# Films with (110) faces that contain sulfur: electron affinity, ionisation energy and band gap

Given: the electron affinity, ionisation energy and band gap of 9 films with (110) faces that contain sulfur, as calculated with PBE in GPAW. The geometries come from an earlier relaxation with another method, PBEsol.

```
crystal,crystal structure,film,electron affinity (eV),ionisation energy (eV),band gap (eV)
SnS2(110),I-42d,6.1 Å,5.32,6.47,1.1
HfSnS4(110),Imma,5.1 Å,4.82,5.96,1.1
CdS(110),zinc blende,18.5 Å,4.56,5.96,1.4
MgCdS2(110),P4/mmm,10.6 Å,4.38,4.84,0.5
GeSnSeS(110),Pmc2_1,14.6 Å,3.91,4.69,0.8
Pb2SeS(110),P4/mmm,6.0 Å,2.83,4.29,1.5
SrCaS2(110),–,"8 Å, Ca at the surface",2.30,4.64,2.3
Na2PS3(110),C2/m,16.7 Å,2.16,4.98,2.8
BaSrS2(110),–,"8 Å, Ba at the surface",1.44,3.53,2.1
```

Na2PS3(110) has the largest band gap in the table, 2.8 eV. MgCdS2(110) has the smallest band gap, 0.5 eV. As a tendency, the electron affinity is smaller where the band gap is larger.

SnS2(110) and MgCdS2(110) go against it. Although the band gap of SnS2(110) (1.1 eV) is larger than that of MgCdS2(110) (0.5 eV), its electron affinity (5.32 eV) is larger than the 4.38 eV of MgCdS2(110). The 3 crystals that contain tin have a mean band gap of 1.0 eV, the others one of 1.8 eV.